**Table of defect formation energy and maximum shift of a host atom for point defects in crystals that contain tellurium**

For 15 point defects in crystals that contain tellurium, the defect formation energy and maximum shift of a host atom given here come from PET-OMAD-S calculations run in UPET.

| crystal | crystal structure | defect | defect formation energy (eV) | max. shift of a host atom (Å) |
|---|---|---|---|---|
| ZnHg2Te2Se | Imm2 | Se-on-Hg antisite (next to 4 Te), cell of 30 atoms | 1.36 | 0.33 |
| AgInTe2 | R3m | In vacancy, cell of 27 atoms | 1.52 | 0.56 |
| Hg2TeSe | P-4m2 | Hg-on-Se antisite, cell of 32 atoms | 1.25 | 0.42 |
| Ge2TeS | R3m | Te-on-Ge antisite (6-fold site), cell of 28 atoms | 1.03 | 0.20 |
| ReMoTe2S2 | Imm2 | Re interstitial, cell of 25 atoms | 3.54 | 0.96 |
| TlCu2Te2 | I4/mmm | Cu vacancy, cell of 24 atoms | 0.54 | 0.15 |
| AlAgTe2 | R-3m | Ag-on-Al antisite, cell of 52 atoms | 0.84 | 0.08 |
| GeTe | R3m | Ge-on-Te antisite, −1.5% biaxial strain in the (0001) plane, cell of 32 atoms | 0.85 | 0.25 |
| Zn3CdHg3Te7 | R3m | Hg-on-Zn antisite (site 2 of 3), cell of 42 atoms | 0.45 | 0.18 |
| CdHg2Te3 | P3m1 | Cd-on-Te antisite (next to 4 Hg), cell of 24 atoms | 1.53 | 0.16 |
| HgZnTe2 | P3m1 | Te-on-Hg antisite, cell of 36 atoms | 1.80 | 0.46 |
| PtTeSe | P3m1 | Se-on-Te antisite, cell of 27 atoms | 0.01 | 0.04 |
| MgZnCd2TeS3 | Pm | S interstitial, cell of 33 atoms | 1.23 | 0.99 |
| Zn3BeCd4Te8 | Pm | Cd vacancy (site 4 of 4), cell of 31 atoms | 1.93 | 0.37 |
| Pt2TeSe3 | – | Te-on-Pt antisite (next to 3 Se and 3 Te), sheet, cell of 24 atoms | 1.40 | 0.36 |

The defect formation energies span 0.01 eV (the Se-on-Te antisite in PtTeSe) to 3.54 eV (the Re interstitial in ReMoTe2S2). A higher defect formation energy generally goes with a larger maximum shift of a host atom across these crystals.

The Cd-on-Te antisite in CdHg2Te3 and the S interstitial in MgZnCd2TeS3 go against this tendency: the Cd-on-Te antisite in CdHg2Te3 has the higher defect formation energy (1.53 eV against 1.23 eV), yet its maximum shift of a host atom is smaller (0.16 Å against 0.99 Å). The 3 crystals that contain sulfur have a mean defect formation energy of 1.93 eV, the others one of 1.12 eV.